Computed maximum atomic spin moment and maximum gap near the Fermi level for point defects in crystals that contain fluorine

In FLEUR MaX-R8.1, with PBEsol, the maximum atomic spin moment and maximum gap near the Fermi level were calculated for 6 point defects in crystals that contain fluorine, and the table reports the results.

<table>
<tr><th>crystal</th><th>crystal structure</th><th>defect</th><th>max. spin moment of an atom (μB)</th><th>max. gap near the Fermi level (eV)</th></tr>
<tr><td>NaF</td><td>rock salt</td><td>H interstitial, cell of 33 atoms</td><td>0.45</td><td>2.565</td></tr>
<tr><td>Mg3NiF8</td><td>P2/m</td><td>12.5% O</td><td>1.77</td><td>2.586</td></tr>
<tr><td>LiF</td><td>I4/mmm</td><td>F vacancy, −1.6% biaxial strain in the (001) plane, cell of 31 atoms</td><td>0.02</td><td>5.920</td></tr>
<tr><td>SrCaF4</td><td>R-3m</td><td>In-doped, −1.5% biaxial strain in the (0001) plane, cell of 24 atoms</td><td>0.39</td><td>3.815</td></tr>
<tr><td>SrF2</td><td>fluorite</td><td>F vacancy, cell of 23 atoms</td><td>0.03</td><td>5.342</td></tr>
<tr><td>MgCdF4</td><td>Cmmm</td><td>25% O, +1.5% biaxial strain in the (010) plane</td><td>0.78</td><td>2.459</td></tr>
</table>

The maximum gap near the Fermi level and the maximum atomic spin moment tend to move in opposite directions: crystals with a larger maximum gap near the Fermi level mostly show a smaller maximum atomic spin moment. Compare Mg3NiF8 with 12.5% O and the H interstitial in NaF. Although the maximum gap near the Fermi level of Mg3NiF8 with 12.5% O is larger (2.586 eV against 2.565 eV), its maximum atomic spin moment (1.77 μB) is larger than the 0.45 μB of the H interstitial in NaF.

Of all entries, the F vacancy in LiF shows the largest maximum gap near the Fermi level and MgCdF4 with 25% O the smallest, with 5.920 eV and 2.459 eV respectively. Although the maximum gap near the Fermi level of the H interstitial in NaF (2.565 eV) is close to that of Mg3NiF8 with 12.5% O (2.586 eV), the maximum atomic spin moments are clearly apart, 0.45 μB and 1.77 μB.